Below are calculated values of elastic constant C11, elastic constant C13, elastic constant C44 and formation energy for 18 crystals of space group R3m. All calculations used SevenNet-l3i5 in SevenNet 0.13.0.

```
crystal      C11 (GPa)  C13 (GPa)  C44 (GPa)  formation energy (eV/atom)
MgZnO2             199      74.79       36.1                      -2.024
Mg3Zn4O7           201      79.20       36.2                      -1.934
MgGa3InCdO8        231      99.41       48.6                      -1.801
Cs2HfI3Br3          12       5.03        3.2                      -1.591
ZrSnSe3             69      35.73        6.6                      -0.841
ZrHfSiC            273     113.27       90.1                      -0.826
Mo4SeS7             82      60.25        8.1                      -0.636
TaNbSiC            265     153.46      113.7                      -0.575
Al3InP2N2          122      66.85       27.5                      -0.500
AlCdSbSe            66      28.10       13.8                      -0.436
AlGa6As4P3         115      35.11       29.1                      -0.394
TiAl3Ni3W          269      93.55       38.5                      -0.391
Ga5As2P3           121      34.09       31.0                      -0.385
TiCrCoNiSb2        176      91.62       46.6                      -0.321
ZrNb2Co7Mo3        319     176.32       56.7                      -0.184
Nb2Co7WMo3         362     162.90       68.3                      -0.126
AlNiAg             140     103.43       34.8                      -0.078
Si3Ge5Sn2          105      47.19       18.9                       0.051
```

- Si3Ge5Sn2 has the highest formation energy in the table, 0.051 eV/atom, and MgZnO2 the lowest, -2.024 eV/atom.
- For these crystals, the elastic constant C13 is not a useful indicator of the formation energy.
- The 3 crystals that contain magnesium have a mean formation energy of -1.920 eV/atom. The others average -0.482 eV/atom.